Below are 7 point defects in crystals that contain actinium with their distance to the site's neighbours and density of states near the Fermi level. The values were calculated with r2SCAN, using the unnamed code.

| crystal | crystal structure | defect | mean distance to neighbours (Å) | DOS within 0.4 eV of the Fermi level (states/eV per atom) |
|---|---|---|---|---|
| AcBa3 | P6_3/mmc | Y-doped, cell of 24 atoms | 4.16 | 1.7 |
| Ac | fcc | 12.5% Cs | 4.07 | 1.6 |
| Ac3In | P6_3/mmc | Ba-doped, cell of 24 atoms | 3.85 | 1.1 |
| Ac4LiHgGe2 | R-3m | 6.25% Ba | 3.46 | 0.8 |
| Ac2ZnPb | Heusler | La-doped, cell of 32 atoms | 3.46 | 0.8 |
| AcN | wurtzite | Ge-doped, cell of 48 atoms | 2.97 | 0.3 |
| AcH2 | fluorite | N-doped, cell of 48 atoms | 2.47 | 0.3 |

As a tendency, a higher density of states near the Fermi level goes with a larger distance to the site's neighbours. Y-doped AcBa3 has the largest distance to the site's neighbours in the table (4.16 Å). The smallest distance to the site's neighbours belongs to N-doped AcH2 (2.47 Å).